Calculated mean nearest-neighbour distance, energy above the bulk and band gap for sheets that contain cadmium

This table covers 8 sheets that contain cadmium. The columns give mean nearest-neighbour distance, energy above the bulk and band gap, calculated with PBE+D3(BJ) using VASP.

```
crystal              form  mean nearest-neighbour distance (Å)  energy above the bulk (J/m²)  band gap (eV)
CdHgPCl      single layer                                 2.55                          0.24            0.0
CdSnS3           3 layers                                 2.57                          0.48            0.0
CdSbSe3      single layer                                 2.58                          0.35            0.9
ZnCdBr4      single layer                                 2.67                          0.21            3.3
Cd3HgBr3Cl5      2 layers                                 2.70                          0.20            2.5
CdGe2SnTe2   single layer                                 2.70                          0.65            0.0
CdBr2            2 layers                                 2.80                          0.21            3.0
CdPbTe2          3 layers                                 2.90                          0.34            0.7
```

Averaged over the 3 crystals that contain bromine, the band gap is 2.9 eV. The remaining crystals give 0.3 eV. Where the energy above the bulk is higher, the band gap is usually smaller. CdSbSe3 and CdHgPCl go against the tendency. The energy above the bulk is higher for CdSbSe3, at 0.35 J/m² against 0.24 J/m². Its band gap is still larger, at 0.9 eV against 0.0 eV.